Results table: surface energy and mean nearest-neighbour distance of films with (100) faces that contain sulfur

Below are 6 films with (100) faces that contain sulfur with their surface energy and mean nearest-neighbour distance, as calculated using the chgnet package with CHGNet 0.3.0.

```
crystal         crystal structure   film  surface energy (J/m²)  mean nearest-neighbour distance (Å)
MgCdHg3S5(100)               Imm2  4.1 Å                   0.14                               2.4519
Li3PS4(100)                 I-42m  8.3 Å                   0.24                               2.1616
Zn2CdS3(100)                I-4m2  5.9 Å                   0.31                               2.3479
CeAsS(100)                 P4/nmm  3.9 Å                   0.41                               2.6772
Pd4S(100)                 P-42_1c  5.2 Å                   0.54                               2.3055
CoSbS(100)                 Pmn2_1  7.2 Å                   0.64                               2.2385
```

Of all entries, CoSbS(100) has the highest surface energy at 0.64 J/m², while MgCdHg3S5(100) has the lowest at 0.14 J/m². Across these crystals, surface energy shows no clear dependence on mean nearest-neighbour distance.